### A table of crystals that contain oxygen with volume per atom, net spin moment per atom and density

We ran LDA in the unnamed code on 9 crystals that contain oxygen. What came out is the volume per atom, net spin moment per atom and density you see in the table.

| crystal | structure | volume per atom (Å³) | net moment per atom (μB) | density (g/cm³) |
|---|---|---|---|---|
| KCoO2 | P4/nmm | 13.14 | 0.000 | 4.109 |
| Y2Ru2O7 | Fd-3m | 11.30 | 0.051 | 6.570 |
| LiCo2O4 | spinel | 8.60 | 0.142 | 5.211 |
| HfVO4 | P-4m2 | 9.70 | 0.167 | 8.372 |
| MnNi6O8 | Fm-3m | 8.65 | 0.227 | 6.851 |
| BiFeO3 | R3c | 10.91 | 0.533 | 9.523 |
| AlFe2BiO6 | R3 | 10.16 | 0.600 | 7.253 |
| LiMn2O4 | spinel | 8.96 | 0.714 | 4.787 |
| MnCd2NiO4 | P3m1 | 13.19 | 0.810 | 6.335 |

What about the density and the net spin moment per atom? In this table I don't see a clear link between them. For the net spin moment per atom, the two ends are MnCd2NiO4 at 0.810 μB and KCoO2 at 0.000 μB. LDA usually gives volumes slightly smaller than measured. So its densities come out slightly too high.